## Table of minimum direct gaps for crystals that contain tin

Below you'll find 7 crystals that contain tin with their minimum direct gaps. These are calculated values. The method was PBEsol, run in VASP 6.6.1. The geometries come from an earlier relaxation with r2SCAN+D3(BJ). That is not the method behind the values here. The mean atomic mass is not a result of the calculations. It follows from the formula.

```
crystal     structure  mean atomic mass (u)  minimum direct gap (eV)
PtSn2Se2S4       C2/m                    80                    1.079
ZnSn3O4          Pmm2                    61                    1.677
HfSn2Se2S4       C2/m                    78                    0.465
Sn4Se7S            Cm                    88                    0.727
SnS2             R-3m                    61                    1.614
ZrSn2Se2S4       C2/m                    68                    0.343
MgSn3O4          Pmm2                    56                    1.799
```

MgSn3O4 comes out with the largest minimum direct gap, 1.799 eV. At the other end is ZrSn2Se2S4, with 0.343 eV. Crystals with a higher mean atomic mass mostly have a smaller minimum direct gap. It is a tendency, not a strict rule. Against this, PtSn2Se2S4 has a higher mean atomic mass than ZrSn2Se2S4 (80 u against 68 u). Its minimum direct gap, 1.079 eV, is larger than that of ZrSn2Se2S4, 0.343 eV.